Films with (001) faces that contain nitrogen: density of states near the Fermi level and work function

The table covers 6 films with (001) faces that contain nitrogen. Its columns give the density of states near the Fermi level and work function, computed with LDA in SIESTA. The geometries come from an earlier relaxation with PBEsol.

```
crystal,crystal structure,film,DOS within 0.2 eV of the Fermi level (states/eV per atom),work function (eV)
ZrN(001),rock salt,11.4 Å,0.34,2.471
Zr2N(001),rutile,8.2 Å,0.84,2.717
Hf2NbN3(001),Cmcm,4.5 Å,0.50,2.776
TiNbN2(001),I4_1/amd,8.6 Å,0.50,3.100
Ti4NbN5(001),Immm,22.6 Å,0.42,3.125
Ti2NbN3(001),I4/mmm,12.8 Å,0.49,3.412
```

The density of states near the Fermi level ranges from 0.34 states/eV per atom for ZrN(001) to 0.84 states/eV per atom for Zr2N(001). There is no clear link between density of states near the Fermi level and work function in this table.